We calculate the ionisation energy, electron affinity and minimum direct gap of 14 films that contain oxygen with PW91, using VASP, and collect the values in the table below. All calculations use structures relaxed beforehand with PBE.

```
crystal           crystal structure    film  ionisation energy (eV)  electron affinity (eV)  minimum direct gap (eV)
Ba2HfO4(001)                 I4/mmm  20.4 Å                    3.75                    1.01                    2.884
ZrO2(001)                  I4_1/amd  10.8 Å                    6.00                    2.84                    3.273
HfO2(001)                  I4_1/amd  13.2 Å                    5.94                    2.48                    3.589
GeO2(001)                  P4_12_12   7.3 Å                    8.13                    6.20                    1.934
Ba2LaNbO6(010)                 C2/m   9.2 Å                    5.03                    3.00                    2.030
NbBO4(110)                 I4_1/amd   8.9 Å                    7.94                    5.32                    2.616
LuScO3(001)                    C2/m   5.9 Å                    6.04                    2.30                    3.735
TiO2(001)                    rutile   5.9 Å                    6.95                    4.27                    2.681
LaTi2TaO8(100)                I-4m2   3.5 Å                    6.95                    4.15                    2.830
LiNbO3(11-20)                   R3c  10.4 Å                    6.74                    3.60                    3.146
LiAlO2(11-20)                  R-3m  12.7 Å                    5.90                    2.33                    3.575
Li2TaSbO6(11-20)                R-3   5.2 Å                    6.69                    4.19                    2.519
Ag2O3(010)                     Fdd2  13.0 Å                    6.71                    6.50                    0.328
LaAlO3(100)                  I4/mcm  10.8 Å                    6.21                    2.45                    3.796
```

A larger minimum direct gap tends to go with a smaller electron affinity in this table. The tendency does not hold between HfO2(001) and Ba2HfO4(001): the minimum direct gap is 3.589 eV for HfO2(001) and 2.884 eV for Ba2HfO4(001), but the electron affinity is 2.48 eV for HfO2(001) and 1.01 eV for Ba2HfO4(001), so HfO2(001) has the larger electron affinity. For Ba2HfO4(001) and LaTi2TaO8(100), the electron affinity differs clearly (1.01 eV and 4.15 eV), although the minimum direct gap is nearly the same (2.884 eV and 2.830 eV).